# Results for crystals of space group Immm that contain selenium: volume per atom and density

The table below lists 8 crystals of space group Immm that contain selenium with their volume per atom and density. All values were calculated with r2SCAN in the unnamed code.

```
crystal     volume per atom (Å³)  density (g/cm³)
NbPSe                     17.596            6.381
Ge3Se2S                   21.334            5.291
Zr4HfSe10                 23.686            6.231
ZnPb2TeSe2                27.284            7.763
Pb3Se2S                   28.529            7.873
SnPb2Se3                  28.766            7.408
CdPb2TeSe2                28.900            7.779
HgPb2TeSe2                29.147            8.551
```

The largest volume per atom in the table belongs to HgPb2TeSe2, with 29.147 Å³, and the smallest to NbPSe, with 17.596 Å³. In most cases, the crystal with the larger volume per atom also has the higher density. This does not hold for Ge3Se2S and NbPSe. The volume per atom of Ge3Se2S is larger (21.334 Å³ against 17.596 Å³), but its density of 5.291 g/cm³ is lower than the 6.381 g/cm³ of NbPSe. Density equals mean atomic mass over volume per atom. If the mass is given in u and the volume in Å³, a factor of 1.6605 converts the ratio to g/cm³. Going down the group in the series ZnPb2TeSe2 27.284 Å³, CdPb2TeSe2 28.900 Å³, HgPb2TeSe2 29.147 Å³, the volume per atom rises at every step.